# Computed mean nearest-neighbour distance and density of crystals that contain tantalum

This table holds mean nearest-neighbour distance and density of 15 crystals that contain tantalum. None of it is measured. I calculated everything with LAK in VASP. Unlike the other columns, the mean atomic mass needs no calculation. The formula gives it.

```
crystal,mean nearest-neighbour distance (Å),mean atomic mass (u),density (g/cm³)
TaNbO4 (P2_1/c),2.0125,56.31,7.737
Ba2LaTaO6 (P4/mmm),2.2875,69.05,6.692
TaAlFe2 (Heusler),2.5701,79.91,10.153
Ta2NbN3 (P-6),2.0945,82.80,11.722
Ta3NbC4 (Cmmm),2.2399,85.47,12.473
Ta3C2N (R32),2.2697,96.81,13.952
Ta4CN3 (Cmmm),2.1870,97.23,14.510
Ta2SiC (R-3m),2.3345,100.50,11.702
TaNbAs2 (Imm2),2.6435,105.92,9.737
Ta2SiGe (Pmmm),2.6303,115.65,11.579
TaGe (P2_13),2.6073,126.79,12.264
TaNbSb2 (Imm2),2.8258,129.34,9.763
Ta2NbSb (Ama2),2.7493,144.14,12.515
TaNbRe2 (C2/m),2.7676,161.57,16.096
TaNb3Bi4 (Pmm2),2.9170,161.95,11.157
```

The mean nearest-neighbour distance ranges from 2.0125 Å for TaNbO4 to 2.9170 Å for TaNb3Bi4. A larger mean nearest-neighbour distance tends to go with a higher mean atomic mass, though not in every case. One exception: TaAlFe2 has a larger mean nearest-neighbour distance than Ta4CN3, 2.5701 Å against 2.1870 Å, but its mean atomic mass is lower, 79.91 u against 97.23 u.